Table of work function and density of states near the Fermi level for sheets that contain selenium

Each row gives the work function and density of states near the Fermi level of one of 7 sheets that contain selenium, as calculated with LDA in GPAW 26.7.0. Before these calculations, each structure was relaxed with rev-vdW-DF2.

| crystal | form | work function (eV) | DOS within 0.2 eV of the Fermi level (states/eV per atom) |
|---|---|---|---|
| TaSnSe4 | 2 layers | 5.665 | 0.4 |
| MnSeS | single layer | 5.603 | 0.5 |
| CrPt3Se8 | single layer | 5.538 | 0.5 |
| PtTeSe | 2 layers | 5.294 | 0.3 |
| HfNbTe2Se2 | single layer | 4.922 | 0.5 |
| MnPSe3 | single layer | 4.851 | 0.4 |
| ReMoSe4 | single layer | 4.619 | 0.4 |

The largest work function in the table belongs to TaSnSe4 (5.665 eV), the smallest to ReMoSe4 (4.619 eV). Here work function and density of states near the Fermi level vary without a clear connection.